Band gap, volume per atom and density of crystals that contain sulfur

For 6 crystals that contain sulfur, the band gap, volume per atom and density given here were calculated with PBE, using VASP. Unlike the other columns, the mean atomic mass comes from the formula alone and not from the calculations.

```json
[
  {"crystal": "ZnS", "structure": "I-43m", "band gap (eV)": 2.3, "volume per atom (Å³)": 25.69, "density (g/cm³)": 3.1, "mean atomic mass (u)": 48.7},
  {"crystal": "Y2GeS4", "structure": "spinel", "band gap (eV)": 1.5, "volume per atom (Å³)": 25.97, "density (g/cm³)": 3.5, "mean atomic mass (u)": 54.1},
  {"crystal": "FeS2", "structure": "Pnnm", "band gap (eV)": 0.9, "volume per atom (Å³)": 13.57, "density (g/cm³)": 4.9, "mean atomic mass (u)": 40.0},
  {"crystal": "CdHg3S4", "structure": "P3m1", "band gap (eV)": 0.0, "volume per atom (Å³)": 26.79, "density (g/cm³)": 6.5, "mean atomic mass (u)": 105.3},
  {"crystal": "GaSn4S3", "structure": "P4/mmm", "band gap (eV)": 0.0, "volume per atom (Å³)": 24.66, "density (g/cm³)": 5.4, "mean atomic mass (u)": 80.1},
  {"crystal": "Ga2PdS3", "structure": "P6/mmm", "band gap (eV)": 0.0, "volume per atom (Å³)": 29.60, "density (g/cm³)": 3.2, "mean atomic mass (u)": 57.0}
]
```

As a rule, though with some exceptions, the crystals with the larger band gaps have the lower mean atomic masses. For ZnS (band gap 2.3 eV, mean atomic mass 48.7 u) and FeS2 (band gap 0.9 eV, mean atomic mass 40.0 u), the tendency fails: the larger band gap belongs to ZnS, yet its mean atomic mass is higher.

Densities from PBE are usually slightly too low, because the volumes it gives are slightly larger than measured.